Entries: 11 films with (010) faces that contain nitrogen. Columns: electron affinity, surface energy, mean nearest-neighbour distance and ionisation energy, as calculated with PBE in VASP.

```json
[
  {"crystal": "YSc2N3(010)", "crystal structure": "Immm", "film": "9.4 Å", "electron affinity (eV)": 3.17, "surface energy (J/m²)": 1.034, "mean nearest-neighbour distance (Å)": 2.24, "ionisation energy (eV)": 3.32},
  {"crystal": "YSc4N5(010)", "crystal structure": "Immm", "film": "9.2 Å", "electron affinity (eV)": 3.27, "surface energy (J/m²)": 1.077, "mean nearest-neighbour distance (Å)": 2.22, "ionisation energy (eV)": 3.39},
  {"crystal": "Sc5InN6(010)", "crystal structure": "C2/m", "film": "14.5 Å", "electron affinity (eV)": 3.07, "surface energy (J/m²)": 2.613, "mean nearest-neighbour distance (Å)": 2.17, "ionisation energy (eV)": 3.60},
  {"crystal": "Sc3In2N5(010)", "crystal structure": "Immm", "film": "6.9 Å", "electron affinity (eV)": 2.79, "surface energy (J/m²)": 0.942, "mean nearest-neighbour distance (Å)": 2.24, "ionisation energy (eV)": 4.00},
  {"crystal": "Sc2AlIn2N5(010)", "crystal structure": "Imm2", "film": "9.1 Å", "electron affinity (eV)": 2.83, "surface energy (J/m²)": 0.855, "mean nearest-neighbour distance (Å)": 2.18, "ionisation energy (eV)": 4.07},
  {"crystal": "HfGeN2O(010)", "crystal structure": "Cc", "film": "12.5 Å", "electron affinity (eV)": 2.82, "surface energy (J/m²)": 1.354, "mean nearest-neighbour distance (Å)": 1.83, "ionisation energy (eV)": 4.55},
  {"crystal": "GeSnN2(010)", "crystal structure": "Ima2", "film": "7.8 Å", "electron affinity (eV)": 3.46, "surface energy (J/m²)": 0.935, "mean nearest-neighbour distance (Å)": 1.92, "ionisation energy (eV)": 4.63},
  {"crystal": "InAlN2(010)", "crystal structure": "Pmc2_1", "film": "11.6 Å", "electron affinity (eV)": 4.18, "surface energy (J/m²)": 1.447, "mean nearest-neighbour distance (Å)": 1.95, "ionisation energy (eV)": 5.07},
  {"crystal": "B2AsN(010)", "crystal structure": "C2/m", "film": "5.3 Å", "electron affinity (eV)": 4.96, "surface energy (J/m²)": 0.678, "mean nearest-neighbour distance (Å)": 1.57, "ionisation energy (eV)": 5.25},
  {"crystal": "Si2GeN4(010)", "crystal structure": "P2_1/m", "film": "7.5 Å", "electron affinity (eV)": 4.95, "surface energy (J/m²)": 2.375, "mean nearest-neighbour distance (Å)": 1.72, "ionisation energy (eV)": 5.84},
  {"crystal": "ZnSiN2(010)", "crystal structure": "Pna2_1", "film": "9.5 Å", "electron affinity (eV)": 3.63, "surface energy (J/m²)": 1.921, "mean nearest-neighbour distance (Å)": 1.79, "ionisation energy (eV)": 6.04}
]
```

The electron affinity ranges from 2.79 eV for Sc3In2N5(010) to 4.96 eV for B2AsN(010). As a rule, though not without exceptions, a crystal with a larger electron affinity has a smaller mean nearest-neighbour distance. YSc4N5(010) and HfGeN2O(010) run against this: YSc4N5(010) has the larger electron affinity (3.27 eV against 2.82 eV), yet its mean nearest-neighbour distance is larger, 2.22 Å against 1.83 Å. The mean electron affinity is 3.03 eV among the 5 crystals that contain scandium and 4.00 eV among the rest.